The table below lists the minimum direct gap and effective hole mass of 10 crystals that contain phosphorus, all calculated with mBJ in VASP. The crystal structures had been relaxed with r2SCAN before these calculations.

| crystal | structure | minimum direct gap (eV) | hole mass (mₑ) |
|---|---|---|---|
| In2SbP | P-4m2 | 0.43 | 0.115 |
| GaAlP2 | Cm | 2.51 | 0.424 |
| RbCdP | P4/nmm | 1.62 | 0.665 |
| In2AsP | Pm | 1.00 | 0.189 |
| Al6GaP7 | Cm | 2.69 | 0.399 |
| CaAlPO | P6_3mc | 3.92 | 0.502 |
| Ga2AsP | Pmn2_1 | 2.13 | 0.265 |
| Zn2PHS5 | P-1 | 3.22 | 1.555 |
| Al3As2P | Cmc2_1 | 2.69 | 0.420 |
| B6AsP5 | Cm | 2.07 | 0.322 |

- The largest effective hole mass in the table was found for Zn2PHS5, at 1.555 mₑ. The smallest effective hole mass was that of In2SbP, at 0.115 mₑ.
- In most cases, a crystal with a larger minimum direct gap also showed a larger effective hole mass.
- Against this tendency, the effective hole mass of Al6GaP7 (0.399 mₑ) was smaller than that of RbCdP (0.665 mₑ), even though Al6GaP7 had the larger minimum direct gap (2.69 eV against 1.62 eV).